Here are 14 crystals of the NiAs type together with their density of states near the Fermi level and Fermi velocity. These values are calculated, not measured: the method is PBEsol, and the program is GPAW 26.7.0. Before these calculations, the crystal structures had been relaxed with PBE. One column is different: the mean atomic mass is simply taken from the formula of each crystal.

| crystal | DOS within 0.2 eV of the Fermi level (states/eV per atom) | mean atomic mass (u) | mean Fermi velocity (×10⁵ m/s) |
|---|---|---|---|
| CuRh | 1.49 | 83.23 | 2.74 |
| TaSb | 1.42 | 151.35 | 2.46 |
| FeS | 1.06 | 43.95 | 2.65 |
| TiSb | 0.93 | 84.81 | 2.43 |
| MnPd | 0.69 | 80.68 | 4.70 |
| VP | 0.64 | 40.96 | 2.35 |
| RuSi | 0.54 | 64.58 | 2.38 |
| HfP | 0.54 | 104.73 | 4.43 |
| GeSn | 0.52 | 95.67 | 9.83 |
| PtGe | 0.46 | 133.86 | 7.70 |
| PtSi | 0.37 | 111.58 | 8.59 |
| SiGe | 0.37 | 50.36 | 11.28 |
| HfSi | 0.34 | 103.29 | 4.65 |
| AlCu | 0.24 | 45.26 | 8.74 |

Here the two properties run against each other: where the density of states near the Fermi level is higher, the Fermi velocity is usually lower. A departure from this is found for CuRh and VP. Although the density of states near the Fermi level of CuRh is higher (1.49 states/eV per atom versus 0.64 states/eV per atom), its Fermi velocity is higher (2.74 ×10⁵ m/s versus 2.35 ×10⁵ m/s). Splitting the table helps here. The 3 crystals that contain germanium average 9.60 ×10⁵ m/s in Fermi velocity, while the rest average 4.19 ×10⁵ m/s.